### Electron affinity, layer spacing and band gap of sheets that contain sulfur

For 6 sheets that contain sulfur, we calculated the electron affinity, layer spacing and band gap with LDA, using Quantum ESPRESSO 7.5. The results are collected in the following table.

```
crystal                          form  electron affinity (eV)  layer spacing (Å)  band gap (eV)
WS2      turned 180°, S over a hollow                     4.1              6.173           1.45
ZrS2                         5 layers                     5.7              5.648           0.66
ZrSeS                        2 layers                     5.4              5.888           0.41
MoS2                         4 layers                     4.6              6.033           0.86
HfS2            turned 180°, S over S                     5.5              6.257           0.86
SiS2                         3 layers                     5.3              5.729           1.22
```

Crystals with a larger band gap mostly have a smaller electron affinity. ZrS2 and ZrSeS go against this tendency. With a band gap of 0.66 eV, ZrS2 is above ZrSeS (0.41 eV), while the electron affinity of ZrS2, 5.7 eV, is larger than that of ZrSeS, 5.4 eV. The largest band gap in the table belongs to WS2, with 1.45 eV, and the smallest to ZrSeS, with 0.41 eV.